# Computed basal-plane phonon-limited resistivity at 300 K, minimum optical phonon frequency and transverse speed of sound for crystals that contain aluminium

Here are 12 crystals that contain aluminium. We calculated their basal-plane phonon-limited resistivity at 300 K, minimum optical phonon frequency and transverse speed of sound with PBEsol, using the unnamed plane-wave code.

```
crystal                basal-plane phonon-limited resistivity at 300 K (μΩ cm)  min. optical phonon at Γ (cm⁻¹)  transverse speed of sound (km/s)
AlWC2 (P-6m2)                                                             8.58                           223.46                              3.44
NbAl5Co4 (P4/mmm)                                                        10.42                            98.92                              4.20
TiAlNiRu (P4mm)                                                          15.90                           170.87                              3.62
HfTa3Al2C2 (P3m1)                                                        15.97                            61.89                              3.36
ZrAl2W3C2 (P3m1)                                                         17.97                            63.61                              3.35
TaAlCoIr (P4mm)                                                          18.58                           122.47                              2.88
Al2WMo5 (P-4m2)                                                          20.19                           142.53                              3.67
TaAlCoCu (P4mm)                                                          21.97                           136.30                              2.87
TiAlIr (I4mm)                                                            55.19                           185.70                              2.82
TaAl5CuW (P4/mmm)                                                        61.44                            43.78                              3.49
Ti2Al2Cu2PtRh (P-4m2)                                                    76.44                            63.07                              2.34
Zr3Al3PdIr2 (P-62m)                                                     210.52                           112.73                              2.46
```

For the transverse speed of sound, the two ends are NbAl5Co4 at 4.20 km/s and Ti2Al2Cu2PtRh at 2.34 km/s. Put the basal-plane phonon-limited resistivity at 300 K next to the transverse speed of sound. Mostly, when one goes up, the other goes down.

Here's an exception. The basal-plane phonon-limited resistivity at 300 K of TaAl5CuW, 61.44 μΩ cm, is higher than the 18.58 μΩ cm of TaAlCoIr. Even so, the transverse speed of sound of TaAl5CuW is higher: 3.49 km/s, where TaAlCoIr has 2.88 km/s. Now group them. Crystals that contain iridium: 3 of them, mean transverse speed of sound 2.72 km/s. All the others: mean transverse speed of sound 3.37 km/s.